The table below lists the density of states near the Fermi level and mean nearest-neighbour distance of 15 crystals of space group Cmmm, as calculated with PBEsol in CP2K.

```
crystal     DOS within 0.2 eV of the Fermi level (states/eV per atom)  mean nearest-neighbour distance (Å)
Ta3Ga                                                           0.892                                 2.76
TaAl3                                                           0.500                                 2.74
TaAl6W                                                          0.353                                 2.70
GaMo3                                                           0.580                                 2.68
In3Ni2Au                                                        0.504                                 2.65
NbV                                                             1.492                                 2.64
NaLiTa2Se6                                                      0.239                                 2.62
In3Ni2Cu                                                        0.439                                 2.61
Al4Ni3Ag                                                        0.330                                 2.53
Ta2Se5                                                          0.570                                 2.50
NbAsF                                                           0.581                                 2.31
NbPF                                                            0.550                                 2.28
Hf2TiN                                                          0.604                                 2.16
NbNF                                                            0.525                                 2.05
AlWO4                                                           0.199                                 1.90
```

No clear connection between the mean nearest-neighbour distance and the density of states near the Fermi level can be seen among these crystals. Although the mean nearest-neighbour distance is almost equal for NbV (2.64 Å) and NaLiTa2Se6 (2.62 Å), the density of states near the Fermi level differs markedly, at 1.492 states/eV per atom against 0.239 states/eV per atom.